## Distance to the site's neighbours and gap between filled and empty levels calculated for point defects in crystals that contain boron

Listed here are 10 point defects in crystals that contain boron together with their distance to the site's neighbours and gap between filled and empty levels, which were obtained from r2SCAN calculations in the unnamed code.

| crystal | crystal structure | defect | mean distance to neighbours (Å) | gap between filled and empty levels (eV) |
|---|---|---|---|---|
| B3BiO6 | C2 | Sn-doped, cell of 40 atoms | 2.009 | 1.233 |
| Al3BAs4 | P3m1 | O-doped, cell of 32 atoms | 2.067 | 0.000 |
| InAg2BSe4 | I-4 | Ga-doped, cell of 32 atoms | 2.445 | 1.024 |
| B4C | R-3m | N-doped, cell of 60 atoms | 1.302 | 0.000 |
| YAl3B4O12 | R32 | Ge-doped, cell of 40 atoms | 1.736 | 1.573 |
| LiSiBO4 | I-4 | Ni-doped, cell of 35 atoms | 1.809 | 1.741 |
| AlAg2BS4 | I-4 | Ga-doped, cell of 40 atoms | 2.261 | 2.456 |
| CuBC4N4 | P-43m | Ga-doped, cell of 40 atoms | 1.867 | 0.000 |
| NaMgBO3 | C2/c | Pb-doped, cell of 36 atoms | 2.636 | 1.067 |
| Ca3LiMgB3N6 | R-3m | C-doped, cell of 28 atoms | 1.422 | 0.480 |

Within this set, the distance to the site's neighbours does not follow the gap between filled and empty levels in any obvious way. At the upper end of the range of distance to the site's neighbours lies Pb-doped NaMgBO3 with 2.636 Å, and at the lower end N-doped B4C with 1.302 Å.